# Calculated degree of spin polarisation near the Fermi level and maximum atomic spin moment for crystals that contain arsenic

We use VASP to calculate, with r2SCAN, the degree of spin polarisation near the Fermi level and maximum atomic spin moment of 11 crystals that contain arsenic. The table collects the results. All structures here are relaxed beforehand with PBE. We obtain the mean atomic mass from the formula alone, not from the calculations.

| crystal | structure | mean atomic mass (u) | degree of spin polarisation (%) | max. spin moment of an atom (μB) |
|---|---|---|---|---|
| LiFeAs | P4/nmm | 45.90 | 10.44 | 2.3 |
| CrFeBAs | Pmn2_1 | 48.39 | 8.03 | 2.2 |
| TiFeAs | P-62m | 59.54 | 13.21 | 1.9 |
| Fe4As | P-43m | 59.66 | 15.53 | 2.8 |
| CaCo2As2 | I4/mmm | 61.56 | 12.34 | 0.9 |
| Mn2As | P4/nmm | 61.60 | 21.16 | 3.6 |
| VMnAs2 | P-3m1 | 63.93 | 27.83 | 3.4 |
| MnCrAs2 | P-3m1 | 64.19 | 19.96 | 3.5 |
| SrCo2As2 | I4/mmm | 71.07 | 20.73 | 0.7 |
| CeAsS | P4/nmm | 82.37 | 86.06 | 0.7 |
| BaMnIrAs2 | I-4m2 | 106.87 | 39.87 | 3.5 |

Of all entries, CeAsS shows the highest degree of spin polarisation near the Fermi level (86.06 %), while CrFeBAs shows the lowest degree of spin polarisation near the Fermi level (8.03 %). Where the mean atomic mass is higher, the degree of spin polarisation near the Fermi level tends to be higher too. Compare MnCrAs2 and Mn2As. The mean atomic mass of MnCrAs2 is higher, 64.19 u against 61.60 u, but its degree of spin polarisation near the Fermi level is lower: 19.96 % against 21.16 %. The 4 crystals that contain iron have a mean degree of spin polarisation near the Fermi level of 11.80 %, while the others average 32.56 %.